**Calculated density and volume per atom in crystals that contain aluminium**

Calculated density and volume per atom are given here for 9 crystals that contain aluminium. The method is PET-OMAD-S, and the program is UPET. The column of mean atomic mass needs no calculation. The formula fixes it.

```
crystal	structure	density (g/cm³)	mean atomic mass (u)	volume per atom (Å³)
TiAlN2	I-42d	3.800	25.72	11.24
YAl6Cu6	Immm	5.718	48.62	14.12
TiNbAl2	Heusler	5.024	48.68	16.09
Al6SiGe	P-6m2	3.386	32.83	16.10
Al6AsP5	Pm	2.600	32.64	20.84
AlGaIn2P4	P3m1	4.100	56.28	22.79
Al2InAs2P	I-4m2	4.096	58.27	23.62
AlGa3Sb4	Cc	5.236	90.40	28.67
AlGaIn2Sb4	Pmm2	5.340	101.67	31.62
```

Crystals with a larger volume per atom mostly have a higher mean atomic mass as well. The rule has exceptions. The tendency fails for Al6AsP5 and YAl6Cu6. The volume per atom is 20.84 Å³ for Al6AsP5 and 14.12 Å³ for YAl6Cu6. The mean atomic mass is 32.64 u for Al6AsP5 and 48.62 u for YAl6Cu6, so that of Al6AsP5 is lower. The mean volume per atom is 27.69 Å³ for crystals that contain gallium. There are 3 of them. The remaining crystals average 17.00 Å³.